Using GPAW with PBE0@PBE, we computed the minimum direct gaps for a set of 7 crystals of space group Pnma, listed in the table that follows. All calculations start from structures relaxed earlier with rev-vdW-DF2. The mean atomic mass in the table is not a calculated result but follows directly from each formula.

| crystal | mean atomic mass (u) | minimum direct gap (eV) |
|---|---|---|
| SnBr2 | 93 | 4.3 |
| SnCl2 | 63 | 5.0 |
| GeF2 | 37 | 6.4 |
| Sb2Se3 | 96 | 1.9 |
| SnSe | 99 | 1.7 |
| SnI2 | 124 | 3.2 |
| MoO3 | 36 | 4.9 |

Sorting the table by minimum direct gap shows that the mean atomic mass mostly goes the other way, so a larger minimum direct gap tends to go with a lower mean atomic mass. Not every crystal fits, though. SnCl2 has a minimum direct gap of 5.0 eV against 4.9 eV for MoO3, but its mean atomic mass, at 63 u, is higher than the 36 u of MoO3. The largest minimum direct gap belongs to GeF2 and the smallest minimum direct gap to SnSe, with 6.4 eV and 1.7 eV respectively.